For this table I ran GPAW 26.7.0 with PBEsol on 8 point defects in crystals that contain hafnium and took their density of states near the Fermi level, change in volume per atom and distance to the site's neighbours from the output.

```
crystal   crystal structure                      defect  DOS within 0.4 eV of the Fermi level (states/eV per atom)  change in volume (%)  mean distance to neighbours (Å)
HfNbC2               P4/mmm  Ta-doped, cell of 32 atoms                                                       0.29                −0.727                           2.2255
Hf2TiC3               P-3m1  Mo-doped, cell of 24 atoms                                                       0.24                −0.269                           2.1990
Hf2HC                  R-3m   F-doped, cell of 28 atoms                                                       0.44                 0.079                           2.3514
HfTiGe2                Pmma                      25% Zr                                                       0.54                 0.160                           2.9171
HfTaC2                 R-3m                      25% Sc                                                       0.21                 1.018                           2.2734
HfWC                   P3m1   F-doped, cell of 27 atoms                                                       0.48                 1.275                           2.3645
Hf2TlC             P6_3/mmc                       25% S                                                       0.36                 3.133                           2.4666
HfCo2Si2             I4/mmm                      25% In                                                       0.64                 8.260                           2.4504
```

As far as I can see, change in volume per atom and distance to the site's neighbours tend to rise together here. One case that goes against this is F-doped HfWC and HfTiGe2 with 25% Zr: F-doped HfWC has the larger change in volume per atom of the two (1.275 % against 0.160 %), yet its distance to the site's neighbours of 2.3645 Å is smaller than the 2.9171 Å of HfTiGe2 with 25% Zr. The change in volume per atom ranges from −0.727 % for Ta-doped HfNbC2 up to 8.260 % for HfCo2Si2 with 25% In.